# Band gaps of crystals that contain cadmium

For 11 crystals that contain cadmium we computed the band gaps with LDA in GPAW, and the results are collected in the table. We list the mean atomic mass as well, but it is fixed by the formula and not computed in these runs. Keep in mind that LDA tends to give band gaps below the measured values.

\begin{tabular}{lrrr}
\hline
crystal & structure & band gap (eV) & mean atomic mass (u) \\
\hline
Cs2Cd2Br3Cl3 & R-3m & 0.903 & 83.7 \\
CaCdSi2O6 & C2/c & 3.657 & 30.5 \\
ZnCd3S4 & P-43m & 1.182 & 66.4 \\
Be2Cd2SeS3 & Pmm2 & 1.371 & 52.2 \\
Cd3Ni & Cu3Au type & 0.000 & 99.0 \\
ZnCd2Te2S & I-4m2 & 0.577 & 96.2 \\
SrCaCd4P4 & C2/m & 0.817 & 70.1 \\
CdZnS2 & P-4m2 & 1.360 & 60.5 \\
Cd4TeSe2S & Pm & 0.270 & 95.9 \\
CdHgSeS & R3m & 0.000 & 106.0 \\
Zn2CdS3 & Imm2 & 1.576 & 56.6 \\
\hline
\end{tabular}

A lower mean atomic mass is usually found in the crystals with a larger band gap, although not in every case. The tendency does not hold for Cs2Cd2Br3Cl3 and SrCaCd4P4. The band gap of Cs2Cd2Br3Cl3 is larger, 0.903 eV compared with 0.817 eV, but its mean atomic mass, 83.7 u, is higher than that of SrCaCd4P4, 70.1 u.